The table below gives the lattice parameter c and degree of spin polarisation near the Fermi level of 11 crystals of space group P3m1, all calculated with rVV10 in VASP 6.6.1.

```json
[
  {"crystal": "Mg2FeBr5Cl", "c (Å)": 18.384, "degree of spin polarisation (%)": 100.0},
  {"crystal": "Cd2FeBr5Cl", "c (Å)": 18.369, "degree of spin polarisation (%)": 100.0},
  {"crystal": "Ti2CrSe2S4", "c (Å)": 17.193, "degree of spin polarisation (%)": 58.7},
  {"crystal": "Ti2VSe2S4", "c (Å)": 17.559, "degree of spin polarisation (%)": 45.6},
  {"crystal": "TiSi3SnC3", "c (Å)": 12.951, "degree of spin polarisation (%)": 39.4},
  {"crystal": "ReWTe2Se2", "c (Å)": 13.550, "degree of spin polarisation (%)": 39.3},
  {"crystal": "In3Co2Au3", "c (Å)": 12.943, "degree of spin polarisation (%)": 29.8},
  {"crystal": "Ti2MnSe2S4", "c (Å)": 17.350, "degree of spin polarisation (%)": 23.6},
  {"crystal": "TaReTeSe3", "c (Å)": 12.927, "degree of spin polarisation (%)": 9.7},
  {"crystal": "Re2TeS3", "c (Å)": 12.734, "degree of spin polarisation (%)": 8.3},
  {"crystal": "ReMoSe3S", "c (Å)": 12.901, "degree of spin polarisation (%)": 4.2}
]
```

Crystals with a larger lattice parameter c tend to have a higher degree of spin polarisation near the Fermi level as well, although the relation is not strict. Compared with TiSi3SnC3, Ti2MnSe2S4 has the larger lattice parameter c (17.350 Å against 12.951 Å) and yet the lower degree of spin polarisation near the Fermi level (23.6 % against 39.4 %).